The table reports mean nearest-neighbour distance, formation energy and band gap for 15 crystals that contain yttrium. These values were not measured but calculated, with PBE in Quantum ESPRESSO.

```
crystal	structure	mean nearest-neighbour distance (Å)	formation energy (eV/atom)	band gap (eV)
Y2O3	C2/m	2.243	-3.546	4.0
YScAl2O6	R32	1.948	-3.202	4.1
Y3ScIn4O12	R3	2.154	-2.521	2.6
YCr2BiO6	R3	2.085	-2.019	0.9
YSc6N7	R-3m	2.278	-1.871	0.0
Y2Te2Se	P-6m2	2.953	-1.385	0.6
YScAlN3	I4mm	2.069	-1.383	0.5
YN	NiAs type	2.475	-1.377	0.3
YAl3N4	Cmmm	2.096	-1.094	1.8
Y4Bi3Sb	Pm-3m	3.145	-0.987	0.0
YAuAs2	P4/nmm	2.862	-0.747	0.0
LaYBe3As4	P-6m2	2.371	-0.535	0.0
YScBN3	P3m1	2.149	-0.533	0.2
Y2GaAg	P4/mmm	3.120	-0.488	0.0
Y2Re4SiGeC2	Amm2	2.212	-0.393	0.0
```

Values of the formation energy range from −3.546 eV/atom for Y2O3 to −0.393 eV/atom for Y2Re4SiGeC2. Crystals with a higher formation energy tend to have a smaller band gap. The tendency does not hold for YAl3N4 and YSc6N7. With a formation energy of −1.094 eV/atom, YAl3N4 exceeds YSc6N7 (−1.871 eV/atom), but its band gap, 1.8 eV, is larger than that of YSc6N7, 0.0 eV. When the table is divided into the 4 crystals that contain oxygen and the others, mean formation energies of −2.822 eV/atom and −0.981 eV/atom are found, respectively.

With PBE, band gaps are in general underestimated relative to measured values.